Elastic constant C33 and elastic constant C11 of crystals that contain titanium

For 13 crystals that contain titanium we calculated the elastic constant C33 and elastic constant C11 with PET-OMat-S in UPET, and the results are gathered in the table below.

| crystal | C33 (GPa) | C11 (GPa) |
|---|---|---|
| Ti3Co3Si2Ge (P-6) | 259 | 276.9 |
| Ti2CrN3 (I4/mmm) | 444 | 456.4 |
| Ti2VMn4W (R-3m) | 307 | 326.6 |
| Hf3TiNb2N6 (P-3m1) | 375 | 429.7 |
| Ti2AlRh (P4/mmm) | 175 | 120.7 |
| Ti3C2F (P-4m2) | 186 | 360.8 |
| Ti2Al2Cu (R3m) | 217 | 121.8 |
| ZrTiC2 (P6_3mc) | 187 | 221.6 |
| HfTiGe (R3m) | 171 | 107.5 |
| Ti2V2CN (I-4m2) | 193 | 363.6 |
| ZrTi2CN2 (P3m1) | 438 | 448.5 |
| TiCo6Si6 (P6/mmm) | 486 | 354.0 |
| TiSnPbC (P3m1) | 122 | 107.5 |

TiCo6Si6 shows the highest elastic constant C33 in this set, 486 GPa, and TiSnPbC the lowest, 122 GPa. On the whole, the elastic constant C33 follows the elastic constant C11: where the elastic constant C11 is higher, the elastic constant C33 tends to be higher too. The tendency does not hold for Hf3TiNb2N6 and TiCo6Si6. Although the elastic constant C11 of Hf3TiNb2N6 is higher (429.7 GPa against 354.0 GPa), its elastic constant C33 is lower than that of TiCo6Si6 (375 GPa against 486 GPa). The 4 crystals that contain nitrogen have a mean elastic constant C33 of 362 GPa, while the others average 234 GPa.